Mean nearest-neighbour distance and maximum atomic spin moment of crystals of space group F-43m

Here you will find calculated values of the mean nearest-neighbour distance and maximum atomic spin moment for 17 crystals of space group F-43m. The calculations were done with PBE in VASP 6.6.1. The column with the mean atomic mass is derived from the formula of each crystal rather than calculated.

<table>
<tr><th>crystal</th><th>mean atomic mass (u)</th><th>mean nearest-neighbour distance (Å)</th><th>max. spin moment of an atom (μB)</th></tr>
<tr><td>RbLiTi4O8</td><td>29.42</td><td>2.06</td><td>0.158</td></tr>
<tr><td>CdCo4CuO8</td><td>38.55</td><td>1.95</td><td>0.168</td></tr>
<tr><td>TaAlCo4</td><td>73.94</td><td>2.47</td><td>0.193</td></tr>
<tr><td>TaNbCo4</td><td>84.93</td><td>2.51</td><td>0.251</td></tr>
<tr><td>ZrNi5</td><td>64.11</td><td>2.49</td><td>0.277</td></tr>
<tr><td>LaTiRuSnO6</td><td>50.26</td><td>2.13</td><td>0.760</td></tr>
<tr><td>TiAlCo4</td><td>51.76</td><td>2.47</td><td>0.875</td></tr>
<tr><td>NaLiV4O8</td><td>25.84</td><td>1.98</td><td>1.370</td></tr>
<tr><td>CaFePbBiO6</td><td>60.81</td><td>2.12</td><td>2.472</td></tr>
<tr><td>BaSrCrBiSe6</td><td>95.98</td><td>2.75</td><td>2.577</td></tr>
<tr><td>MnFeCoSi</td><td>49.45</td><td>2.42</td><td>2.635</td></tr>
<tr><td>Mn2NiSi</td><td>49.16</td><td>2.45</td><td>2.757</td></tr>
<tr><td>MgCr4CuSe8</td><td>66.26</td><td>2.50</td><td>2.920</td></tr>
<tr><td>Mn2CoSn</td><td>71.88</td><td>2.65</td><td>3.139</td></tr>
<tr><td>SrCaDySbO6</td><td>50.80</td><td>2.20</td><td>4.819</td></tr>
<tr><td>BaEuHfTiO6</td><td>61.16</td><td>2.18</td><td>6.570</td></tr>
<tr><td>GdCdHgPt</td><td>166.33</td><td>3.05</td><td>6.802</td></tr>
</table>

GdCdHgPt has the largest mean nearest-neighbour distance in this set, 3.05 Å, while CdCo4CuO8 has the smallest, 1.95 Å. As a general tendency, the mean atomic mass is higher where the mean nearest-neighbour distance is larger. Compare Mn2NiSi with CaFePbBiO6. Although Mn2NiSi has the larger mean nearest-neighbour distance (2.45 Å, against 2.12 Å for CaFePbBiO6), its mean atomic mass of 49.16 u is lower than the 60.81 u of CaFePbBiO6.

Not every crystal here is known to be makeable. Calculations like these cannot settle that, and some of the crystals exist only on paper.